Table entries give the mean nearest-neighbour distance, work function and surface energy for 10 films with (100) faces that contain carbon. These values come from PBEsol calculations carried out in GPAW.

| crystal | crystal structure | film | mean nearest-neighbour distance (Å) | work function (eV) | surface energy (J/m²) |
|---|---|---|---|---|---|
| Si5C(100) | Imm2 | 7.1 Å | 2.0048 | 4.9 | 1.4 |
| GeC3(100) | Imm2 | 5.7 Å | 1.5707 | 5.1 | 0.7 |
| Nb2CN(100) | Imm2 | 8.9 Å | 2.1340 | 4.0 | 3.0 |
| Ta5NbC6(100) | C2/m | 4.7 Å | 2.1654 | 4.3 | 3.8 |
| YC2(100) | I4/mmm | 3.6 Å | 1.6753 | 3.6 | 1.2 |
| Ge3C(100) | P-4m2 | 16.3 Å | 2.1477 | 4.4 | 0.6 |
| CaCO(100) | I4mm | 5.4 Å | 1.6594 | 2.6 | 0.6 |
| Si4GeC(100) | Imm2 | 5.4 Å | 2.1281 | 4.9 | 1.2 |
| LaC2(100) | I4/mmm | 3.9 Å | 1.7257 | 3.1 | 1.0 |
| Si3Ge2C(100) | I-4m2 | 9.1 Å | 2.1456 | 4.7 | 1.0 |

The work function ranges from 2.6 eV for CaCO(100) to 5.1 eV for GeC3(100). In this table, the mean nearest-neighbour distance and the work function show no clear relation. The mean nearest-neighbour distance hardly separates YC2(100) (1.6753 Å) from CaCO(100) (1.6594 Å). The work function does, with 3.6 eV against 2.6 eV.